**A table of crystals of space group Pm-3m with densities of states near the Fermi level**

The densities of states near the Fermi level below are computed values. We got them with WC in FLEUR, for 18 crystals of space group Pm-3m. One thing to know: the crystal structures came from an earlier relaxation with r2SCAN. One column doesn't come from the calculations: the mean atomic mass. You get that from the formula.

```
crystal	mean atomic mass (u)	DOS within 0.2 eV of the Fermi level (states/eV per atom)
Lu3TlC	148.3	0.12
Cd4TeSe3	101.8	0.32
WO	99.9	0.79
Ba3GaO	99.5	0.97
TaO	98.5	0.30
Zn4TeSe3	78.3	0.39
Sr3GaO	69.7	1.00
SbO	68.9	0.23
TaNb3B4	62.9	0.22
Y3MgO	61.4	0.67
GaCu3N	54.9	0.37
NbO	54.5	0.38
Zr3VC4	46.6	0.35
Ca3GaO	41.2	0.73
Mn3AlC	40.8	1.06
Ti3VN4	31.3	0.58
LaB6	29.1	0.13
KB6	14.9	0.24
```

Which crystal has the highest density of states near the Fermi level? That's Mn3AlC, at 1.06 states/eV per atom. The lowest belongs to Lu3TlC, at 0.12 states/eV per atom. Compare the density of states near the Fermi level with the mean atomic mass. There's no clear pattern in this table. Look at Ca3GaO 0.73 states/eV per atom, Sr3GaO 1.00 states/eV per atom, Ba3GaO 0.97 states/eV per atom. One element walking down its group. The density of states near the Fermi level changes direction along the way.